Tabulated refractive indices at 589 nm with excitons for crystals that contain carbon

Collected below are the refractive indices at 589 nm with excitons of 8 crystals that contain carbon, obtained from G0W0+BSE calculations carried out with VASP. The crystal structures had been relaxed beforehand with HSE06. As for the mean atomic mass, it follows from the formula alone and is not a product of the calculations.

```
crystal,"refractive index at 589 nm, with excitons",mean atomic mass (u)
NaLiCO3 (P6_3/mmc),1.54,15
NaLi3C2O6 (P-3m1),1.57,14
Li2CO3 (P6_3/mmc),1.61,12
MgZnC2N4 (P2/m),1.95,21
SiC (P3m1),2.65,20
SiC (zinc blende),2.66,20
SiC (P6_3mc),2.68,20
GeSiC2 (P-4m2),2.78,31
```

Of the crystals listed, GeSiC2 has the highest refractive index at 589 nm with excitons, at 2.78, and NaLiCO3 the lowest, at 1.54. Broadly speaking, mean atomic mass and refractive index at 589 nm with excitons move together: the crystals whose mean atomic mass is higher mostly show a higher refractive index at 589 nm with excitons. A comparison of NaLiCO3 with Li2CO3 runs the other way. With 15 u against 12 u, the mean atomic mass of NaLiCO3 is higher, while its refractive index at 589 nm with excitons, 1.54 against 1.61, is lower. Taken together, the 4 crystals that contain silicon reach a mean refractive index at 589 nm with excitons of 2.69. For the remaining crystals the mean is 1.67.